## Crystals that contain arsenic, computed density and mean nearest-neighbour distance

The table below lists the density and mean nearest-neighbour distance of 10 crystals that contain arsenic, calculated with rSCAN in GPAW 26.7.0.

```
crystal       structure  density (g/cm³)  mean nearest-neighbour distance (Å)
AlGa2As3          I-4m2              4.7                                 2.46
AlAs           wurtzite              3.7                                 2.46
AlGaSbAs           P3m1              4.7                                 2.52
Al2GaAs2P          P3m1              3.8                                 2.41
Ga2In2Sb2AsP         Pm              5.3                                 2.54
Ga4Sb2AsP          P3m1              5.2                                 2.50
GaAs               R-3m              5.2                                 2.46
InAs           wurtzite              5.6                                 2.64
Al2AsP               Cm              3.1                                 2.39
In2SbAs            P3m1              5.6                                 2.69
```

Of the crystals in the table, 5 contain aluminium. Their mean density is 4.0 g/cm³, while that of the other crystals is 5.4 g/cm³. A larger mean nearest-neighbour distance generally goes together with a higher density in this table. Comparing AlGaSbAs with GaAs gives a counterexample. The mean nearest-neighbour distance is larger for AlGaSbAs (2.52 Å against 2.46 Å), while the density is lower (4.7 g/cm³ against 5.2 g/cm³).